Net spin moment per atom and density of states near the Fermi level for a set of films that contain cobalt

Using LDA in VASP, we obtained the net spin moment per atom and density of states near the Fermi level of 10 films that contain cobalt. The table shows them. The structures come from an earlier relaxation with PBEsol.

| crystal | crystal structure | film | net moment per atom (μB) | DOS within 0.2 eV of the Fermi level (states/eV per atom) |
|---|---|---|---|---|
| CoSi(110) | CsCl type | 11.7 Å | 0.1 | 0.78 |
| AlCoCuW(110) | P4mm | 7.9 Å | 0.1 | 0.88 |
| Fe2CoNi(110) | P4/mmm | 8.1 Å | 1.9 | 0.96 |
| Co3Si2(11-20) | P-6m2 | 5.6 Å | 0.3 | 1.13 |
| Al2CoRu(110) | P4/mmm | 4.1 Å | 0.2 | 1.41 |
| CoPt(11-20) | WC type | 8.0 Å | 1.1 | 1.46 |
| FeCoRu(010) | – | 8 Å, Ru at the surface | 1.3 | 1.47 |
| Co3Si(0001) | P6_3/mmc | 7.9 Å | 0.8 | 1.51 |
| Nb2CoRh(110) | – | 8 Å, Co at the surface | 0.0 | 1.56 |
| Co2Pd7(311) | – | 10 Å, Co at the surface | 0.7 | 1.62 |

For net spin moment per atom, Fe2CoNi(110) stands at the top with 1.9 μB. Nb2CoRh(110) stands at the bottom with 0.0 μB. Here, knowing the density of states near the Fermi level says little about the net spin moment per atom.